Crystals that contain phosphorus: volume per atom, density and band gap

All values in this table were calculated with TPSS, using VASP. It covers the volume per atom, density and band gap of 10 crystals that contain phosphorus.

```
crystal  structure  volume per atom (Å³)  density (g/cm³)  band gap (eV)
InPS4          I-4                25.900              2.9           2.55
Al2InP3      I-4m2                22.370              3.2           1.64
In7P         P-6m2                24.962              6.9           0.00
SrCo2P2     I4/mmm                16.362              5.4           0.00
NiPdP        P-62m                12.440              8.7           0.00
Al5SbP4        I-4                22.223              2.8           1.48
KIn2PC        P4mm                26.000              4.0           0.00
In4As3P         Pm                28.514              5.2           0.00
SrZnPF      P4/nmm                18.305              4.6           1.01
CaZrP2        R-3m                21.233              3.8           0.00
```

Crystals with a larger band gap generally had a lower density. The trend did not hold for SrZnPF compared with CaZrP2. Although SrZnPF had the larger band gap (1.01 eV versus 0.00 eV), its density (4.6 g/cm³) was higher than that of CaZrP2 (3.8 g/cm³). The density was highest for NiPdP (8.7 g/cm³) and lowest for Al5SbP4 (2.8 g/cm³).